Point defects in crystals that contain boron, with calculated distance to the site's neighbours and change in volume per atom

Listed below are 12 point defects in crystals that contain boron. For each, the distance to the site's neighbours and change in volume per atom were calculated with PET-MAD-S 1.6, using UPET.

```
crystal    crystal structure                      defect  mean distance to neighbours (Å)  change in volume (%)
W3MoB8                  P3m1                     12.5% O                            2.084                  10.3
Al3B5As8                  Cm                      10% Si                            2.322                   2.6
CaPdBN                P4/nmm   C-doped, cell of 32 atoms                            1.431                   0.8
ReB2                P6_3/mmc                    12.5% Mo                            2.261                   0.6
B5As2P3                 Imm2   S-doped, cell of 30 atoms                            2.013                   0.1
TaZnB4                  Pmmm                     3.12% C                            1.675                  -0.1
AlB2                  P6/mmm  Cu-doped, cell of 24 atoms                            2.379                  -0.2
B4SbAs3                   Cm                    8.33% Si                            2.050                  -0.3
HfB2                  P6/mmm  Nb-doped, cell of 24 atoms                            2.496                  -0.4
LaBC                    I4mm  Ca-doped, cell of 24 atoms                            2.876                  -0.8
Al4BSbAs4                 Cm                      25% Zn                            2.446                  -1.3
ScB2                  P6/mmm  Mo-doped, cell of 54 atoms                            2.498                  -1.4
```

The distance to the site's neighbours mostly falls as the change in volume per atom rises. Crystals with a larger change in volume per atom usually show a smaller distance to the site's neighbours. Al3B5As8 with 10% Si and TaZnB4 with 3.12% C go against this tendency. Al3B5As8 with 10% Si has the larger change in volume per atom of the two (2.6 % against -0.1 %). Yet its distance to the site's neighbours is larger (2.322 Å against 1.675 Å). W3MoB8 with 12.5% O and C-doped CaPdBN form one more exception. With 10.3 %, W3MoB8 with 12.5% O has a larger change in volume per atom than C-doped CaPdBN with 0.8 %. Even so, W3MoB8 with 12.5% O has a larger distance to the site's neighbours, at 2.084 Å against 1.431 Å. The change in volume per atom ranges from -1.4 % for Mo-doped ScB2 to 10.3 % for W3MoB8 with 12.5% O.